Calculations with HSE06 in the unnamed plane-wave code give the gap between filled and empty levels, change in volume per atom and distance to the site's neighbours listed below for 10 point defects in crystals that contain sulfur.

```
crystal    crystal structure                      defect  gap between filled and empty levels (eV)  change in volume (%)  mean distance to neighbours (Å)
SrCu2SiS4              I-42m  Ge-doped, cell of 32 atoms                                      2.35                  0.88                           2.2067
Cu2ZnSnS4                I-4                      20% Si                                      1.62                 -1.87                           2.1581
SnS                     Pnma  Zn-doped, cell of 32 atoms                                      1.45                  0.73                           2.2801
ZnS                   P6_3mc                      25% Sn                                      1.16                 13.58                           2.8037
HgS              zinc blende                    6.25% Pb                                      0.79                  2.43                           2.8096
Ta3S5                     P1                       5% Cl                                      0.00                  0.19                           2.5276
InS                     Pnnm                    6.25% Te                                      0.00                  1.44                           2.8212
PtS                 P4_2/mmc  Li-doped, cell of 32 atoms                                      0.00                  0.20                           2.3805
Ga4CdBi4S                 Cm  Hg-doped, cell of 30 atoms                                      0.00                  1.06                           2.8408
CuInS2                 P-4m2  Br-doped, cell of 32 atoms                                      0.00                  2.99                           2.8250
```

The distance to the site's neighbours broadly runs against the gap between filled and empty levels: where the gap between filled and empty levels is larger, the distance to the site's neighbours is mostly smaller. An exception is found in HgS with 6.25% Pb and Li-doped PtS: although the gap between filled and empty levels of HgS with 6.25% Pb is larger (0.79 eV against 0.00 eV), its distance to the site's neighbours is larger than that of Li-doped PtS (2.8096 Å against 2.3805 Å). For the 3 crystals that contain copper, the gap between filled and empty levels averages 1.32 eV. The other crystals average 0.49 eV.